**Reading a table of single layers that contain chlorine: band gap, mean nearest-neighbour distance and energy above the bulk**

We begin with a table of 8 single layers that contain chlorine, giving the band gap, mean nearest-neighbour distance and energy above the bulk of each as calculated with PBE+D3(BJ) in the program VASP.

| crystal | band gap (eV) | mean nearest-neighbour distance (Å) | energy above the bulk (J/m²) |
|---|---|---|---|
| Ga4N3Cl3 | 2.053 | 1.97 | 0.24 |
| ZrTi3N4Cl4 | 0.836 | 2.16 | 0.27 |
| CuCl2 | 0.227 | 2.28 | 0.21 |
| NbSbN2Cl2 | 0.000 | 2.31 | 0.29 |
| Ti2AsPCl2 | 0.661 | 2.45 | 0.42 |
| MgZnAsCl | 0.000 | 2.47 | 0.34 |
| CdHgPCl | 0.000 | 2.55 | 0.24 |
| HfSbCl | 0.000 | 2.74 | 0.41 |

Looking down the mean nearest-neighbour distance column, the values run from 1.97 Å for Ga4N3Cl3 up to 2.74 Å for HfSbCl. As a general tendency, where the mean nearest-neighbour distance is larger, the band gap is smaller. This does not hold for every pair. Although the mean nearest-neighbour distance of Ti2AsPCl2 (2.45 Å) is larger than that of CuCl2 (2.28 Å), the band gap of Ti2AsPCl2 is larger: 0.661 eV against 0.227 eV.